Band gap, ionisation energy and electron affinity computed for films that contain sulfur

We calculate the band gap, ionisation energy and electron affinity of 8 films that contain sulfur with AM05 in SIESTA, and the following table reports the results. Before these calculations, we relax the crystal structures with r2SCAN.

| crystal | crystal structure | film | band gap (eV) | ionisation energy (eV) | electron affinity (eV) |
|---|---|---|---|---|---|
| Zn3SO2(110) | Cmc2_1 | 5.1 Å | 2.25 | 6.17 | 3.9 |
| Cd5SeS4(11-20) | R3m | 8.3 Å | 1.84 | 5.80 | 4.0 |
| AlGaS3(001) | C2/m | 13.5 Å | 1.52 | 6.22 | 4.7 |
| Cd4TeS3(11-20) | R-3m | 3.9 Å | 1.27 | 5.17 | 3.9 |
| Lu2S3(0001) | R-3c | 6.0 Å | 1.96 | 4.40 | 2.4 |
| SrS(001) | rock salt | 14.9 Å | 2.54 | 4.18 | 1.6 |
| CdPbTeS(11-20) | R3m | 4.2 Å | 1.76 | 5.04 | 3.3 |
| Zn2Cd3Se2S3(11-20) | R3m | 6.1 Å | 2.07 | 5.80 | 3.7 |

Crystals with a higher ionisation energy mostly have a larger electron affinity as well. One exception concerns Zn3SO2(110) and Cd5SeS4(11-20): Zn3SO2(110) has the higher ionisation energy, 6.17 eV compared with 5.80 eV, but its electron affinity, 3.9 eV, is smaller than the 4.0 eV of Cd5SeS4(11-20).